For 11 point defects in crystals that contain aluminium, the density of states near the Fermi level and maximum atomic spin moment were calculated with r2SCAN+rVV10 in the unnamed plane-wave code. The results are given in the following table. The geometries were taken from an earlier relaxation with r2SCAN.

```
crystal   crystal structure                                              defect  DOS within 0.4 eV of the Fermi level (states/eV per atom)  max. spin moment of an atom (μB)
TaAlCo2             Heusler                          Ir-doped, cell of 32 atoms                                                      0.201                             1.255
TiAlCu2             Heusler                          Mn-doped, cell of 32 atoms                                                      0.371                             3.968
Mn3Al10            P6_3/mmc         middle pair of Ga dopants, cell of 26 atoms                                                      0.393                             2.124
AlCu3Pt4             I4/mmm                          Co-doped, cell of 32 atoms                                                      0.405                             2.004
Al2GaCo3             P4/mmm                          Pb-doped, cell of 24 atoms                                                      0.426                             0.691
VAlCo2              Heusler                         V vacancy, cell of 31 atoms                                                      0.479                             1.045
ThAl8Fe4             I4/mmm  Fe-on-Al antisite (14-fold site), cell of 26 atoms                                                      0.508                             2.857
V3Al2WC2               P3m1                          Mn-doped, cell of 32 atoms                                                      0.531                             2.753
MnAl                 P4/mmm                          Cd-doped, cell of 32 atoms                                                      0.546                             3.062
AlFe3                 Fm-3m                          Ru-doped, cell of 32 atoms                                                      0.764                             2.707
AlNi7                 Fm-3m                    B interstitial, cell of 33 atoms                                                      0.875                             0.862
```

The highest density of states near the Fermi level in the table belongs to the B interstitial in AlNi7 (0.875 states/eV per atom). The lowest belongs to Ir-doped TaAlCo2 (0.201 states/eV per atom). Within this set of crystals, the maximum atomic spin moment shows no evident dependence on the density of states near the Fermi level.